# Band gap and volume per atom of crystals that contain scandium

The table below lists band gap and volume per atom for 15 crystals that contain scandium, calculated with r2SCAN in VASP. Some of these crystals exist only on paper. Calculations of this kind cannot show whether all of them can be made.

```
crystal,structure,band gap (eV),volume per atom (Å³)
Sc5Pb3,P6_3/mcm,0.0,24.3
LiSc2Ga2,P4/mbm,0.0,19.2
ScBP2,P-3m1,0.0,15.1
LaScN2,P4/mmm,0.0,15.4
ScGe4Sn3,Pm-3m,0.0,23.2
ScSn3As4,Pm-3m,0.0,23.1
Sc3GaIn2As2N8,Pm,0.5,14.5
ScIn3N4,P3m1,0.9,15.3
ScZn2Se3F,P-6m2,1.3,17.6
ScGaIn2N4,R3m,1.7,11.6
Sc2GaInN4,P-42m,2.0,14.0
Sc2GaInN4,C2/m,2.1,11.3
ScIn3O6,Pc,2.5,12.2
ScTa2AlO8,P2,4.0,10.9
ScGaO3,R3c,4.6,10.7
```

Volume per atom generally runs against band gap: crystals whose band gap is larger mostly have a smaller volume per atom. An exception: ScZn2Se3F has a band gap of 1.3 eV against 0.0 eV for ScBP2, so the larger value, but a volume per atom of 17.6 Å³ against 15.1 Å³, which is larger.